**How crystals that contain molybdenum compare: elastic constant C12, formation energy and minimum optical phonon frequency**

We calculated the elastic constant C12, formation energy and minimum optical phonon frequency of 12 crystals that contain molybdenum. The method was PET-OMAD-S, and the program was UPET 0.3.1. The results fill the table below.

| crystal | structure | C12 (GPa) | formation energy (eV/atom) | min. optical phonon at Γ (cm⁻¹) |
|---|---|---|---|---|
| AgMo3 | Cu3Au type | 205 | 0.424 | 134 |
| PtRhMo6 | Pm-3 | 168 | -0.058 | 95 |
| HfMoC | R3m | 130 | -0.454 | 159 |
| Ta2Mo | CdI2 type | 163 | -0.103 | 125 |
| Mo2Si5C7 | R3m | 126 | 0.000 | 63 |
| WMo2C3 | P-6m2 | 176 | -0.230 | 155 |
| NbWMo2Si8 | I-4m2 | 59 | -0.549 | 150 |
| Ti2MoN3 | P-3m1 | 154 | -1.405 | 131 |
| TiNbMo2 | F-43m | 144 | -0.092 | 183 |
| NbMo2CN2 | P-6m2 | 192 | -0.743 | 163 |
| TiWMo2Si8 | I-4m2 | 51 | -0.537 | 158 |
| Zr3Ta2MoC6 | P3m1 | 145 | -0.735 | 75 |

The minimum optical phonon frequency and the formation energy vary here without a clear connection. The formation energy ranges from -1.405 eV/atom for Ti2MoN3 up to 0.424 eV/atom for AgMo3.